# Table of densities of states near the Fermi level for crystals of space group P4/nmm

We look at 15 crystals of space group P4/nmm in this table. The densities of states near the Fermi level were calculated with LDA, using Elk. Before these calculations, the structures had been relaxed with PBEsol. No calculation is behind the mean atomic mass. You can read it off the formula.

```
crystal,mean atomic mass (u),DOS within 0.2 eV of the Fermi level (states/eV per atom)
NbSiAs,65,0.201
TaSiAs,95,0.247
LaAgSb2,123,0.267
NbGeSb,96,0.272
YAgSb2,110,0.282
ZrGeSb,95,0.328
TiGeSb,81,0.429
NiAg2Sn,98,0.444
WSiAs,96,0.509
WMo,140,0.521
ZrAg,100,0.562
TaMo,138,0.583
TiCu,56,0.600
AgMo,102,0.754
TiAl,37,0.951
```

The highest density of states near the Fermi level belongs to TiAl (0.951 states/eV per atom). The lowest density of states near the Fermi level belongs to NbSiAs (0.201 states/eV per atom). In this table, the mean atomic mass and the density of states near the Fermi level show no clear relation. Among the crystals that contain titanium, 3 in all, the mean density of states near the Fermi level is 0.660 states/eV per atom. Among the others it is 0.414 states/eV per atom.